We calculated the maximum shift of a host atom and maximum gap near the Fermi level of 10 point defects in crystals that contain oxygen with PBE, running the calculations in VASP. The table gathers the results.

| crystal | crystal structure | defect | max. shift of a host atom (Å) | max. gap near the Fermi level (eV) |
|---|---|---|---|---|
| CaPtO3 | Cmcm | O vacancy (4-fold site), cell of 29 atoms | 0.161 | 0.21 |
| Mg2Zn2CdO5 | R3m | Zn interstitial, cell of 31 atoms | 0.406 | 0.50 |
| Lu2TaNbSi4O16 | P-4m2 | O vacancy (site 2 of 4), cell of 23 atoms | 0.258 | 1.15 |
| SnO2 | I4_1/amd | Li interstitial, cell of 31 atoms | 0.145 | 1.18 |
| Zr2SiGeO8 | Cmm2 | O vacancy (site 2 of 4), cell of 23 atoms | 0.383 | 1.81 |
| MgZnO2 | C2/m | O vacancy (next to 3 Mg and 3 Zn), cell of 31 atoms | 0.335 | 2.07 |
| Al2GaInO6 | R3 | Al interstitial, cell of 41 atoms | 0.893 | 2.13 |
| LuYO3 | R32 | O vacancy (site 2 of 2), cell of 29 atoms | 0.073 | 2.46 |
| LaScTa2O8 | Cm | O interstitial, cell of 25 atoms | 0.755 | 3.22 |
| ZrHf2TiO8 | Pmm2 | Zr-on-Hf antisite (site 1 of 2), cell of 24 atoms | 0.021 | 3.33 |

For maximum shift of a host atom, the table runs from 0.021 Å for the Zr-on-Hf antisite in ZrHf2TiO8 up to 0.893 Å for the Al interstitial in Al2GaInO6. If you look for a link between maximum gap near the Fermi level and maximum shift of a host atom here, you will not find a clear one.